## Calculated density of states near the Fermi level and work function of films that contain nitrogen

All values in the table were calculated with PBEsol in GPAW and give the density of states near the Fermi level and work function of 9 films that contain nitrogen. Before the calculations, each structure was relaxed with PBE.

```
crystal	crystal structure	film	DOS within 0.2 eV of the Fermi level (states/eV per atom)	work function (eV)
Hf2CN(010)	Pmmn	4.6 Å	0.319	2.612
HfN(001)	rock salt	20.4 Å	0.322	2.363
Ta2WN3(11-20)	–	9 Å, W at the surface	0.473	4.835
TaN(11-20)	–	9 Å, Ta at the surface	0.530	4.495
NbN(11-20)	WC type	8.9 Å	0.571	4.140
WN(11-20)	WC type	7.2 Å	0.625	4.647
In5As3N2(001)	–	14 Å, N at the surface	0.683	4.592
VN(11-20)	WC type	5.5 Å	0.792	4.120
Zr3TiN2(010)	Amm2	3.8 Å	0.872	3.557
```

Across the table, the density of states near the Fermi level gives no clear indication of the work function.